Table of calculated volume per atom and density for crystals that contain germanium

For 14 crystals that contain germanium, the volume per atom and density given in the table were obtained from SCAN calculations performed with VASP.

| crystal | volume per atom (Å³) | density (g/cm³) |
|---|---|---|
| GeSnO4 (Cmmm) | 10.691 | 6.610 |
| Si3Ge (P-3m1) | 20.631 | 3.157 |
| HfSi4GeC6 (P3m1) | 11.435 | 5.270 |
| SiGe (NiAs type) | 17.735 | 4.715 |
| Pt3Ge (Cu3Au type) | 14.747 | 18.520 |
| AuPdGe2 (Pmn2_1) | 17.301 | 10.765 |
| Si3GeC2 (P3m1) | 13.008 | 3.849 |
| CoNiSiGe (Pmm2) | 11.749 | 7.715 |
| TiGeO3 (cubic perovskite) | 11.459 | 4.883 |
| GeSe (R3m) | 22.771 | 5.528 |
| PdPt3Si3Ge (Pm) | 14.990 | 11.750 |
| SiGe5Sn2 (Pm) | 25.299 | 5.158 |
| SiGe10Pb (P1) | 21.713 | 6.128 |
| Ge2SeS (Pmm2) | 21.600 | 4.926 |

Of all entries, SiGe5Sn2 shows the largest volume per atom, 25.299 Å³, and GeSnO4 the smallest, 10.691 Å³. Comparing the density with the volume per atom, we find no clear trend in this table. Dividing the mean atomic mass by the volume per atom gives the density. When these are expressed in u and Å³, respectively, multiplication by 1.6605 gives the value in g/cm³. While the density hardly differs between TiGeO3 (4.883 g/cm³) and Ge2SeS (4.926 g/cm³), the volume per atom does, being 11.459 Å³ for the former and 21.600 Å³ for the latter.